**Calculated volume per atom and formation energy for crystals that contain tellurium**

This table covers 11 crystals that contain tellurium. Listed are volume per atom and formation energy, calculated at the r2SCAN level with GPAW. The mean atomic mass is not a calculated result. It follows from the formula. The calculations do not establish that all listed crystals can be made. Some exist only on paper.

| crystal | structure | volume per atom (Å³) | formation energy (eV/atom) | mean atomic mass (u) |
|---|---|---|---|---|
| Y4P2Te3 | P-6m2 | 30.82 | -1.096 | 89 |
| KAuTe | P6_3/mmc | 31.37 | -0.779 | 121 |
| GaIn3Te2Se2 | F222 | 29.67 | -0.395 | 103 |
| Sn2PbTe2Se | P3m1 | 31.36 | -0.383 | 130 |
| In3AgAs2Te2 | P-4m2 | 31.00 | -0.376 | 107 |
| Sn6Te2Se3S | C2/m | 28.35 | -0.333 | 103 |
| ZnHg2Te3 | P3m1 | 33.00 | -0.321 | 142 |
| Cd2CuAg3Ge2Te8 | C2 | 31.12 | -0.213 | 111 |
| Ge2SnTe2Se | P3m1 | 27.89 | -0.153 | 100 |
| Sb2TeS2 | I4/mmm | 25.63 | -0.018 | 87 |
| AsTe | rock salt | 25.52 | 0.142 | 101 |

Volume per atom generally follows mean atomic mass: crystals whose mean atomic mass is higher mostly have a larger volume per atom. Sn6Te2Se3S and Y4P2Te3 run against this tendency. Sn6Te2Se3S has the higher mean atomic mass, 103 u against 89 u, yet its volume per atom is smaller: 28.35 Å³ against 30.82 Å³. The largest volume per atom in the table belongs to ZnHg2Te3 at 33.00 Å³, the smallest to AsTe at 25.52 Å³.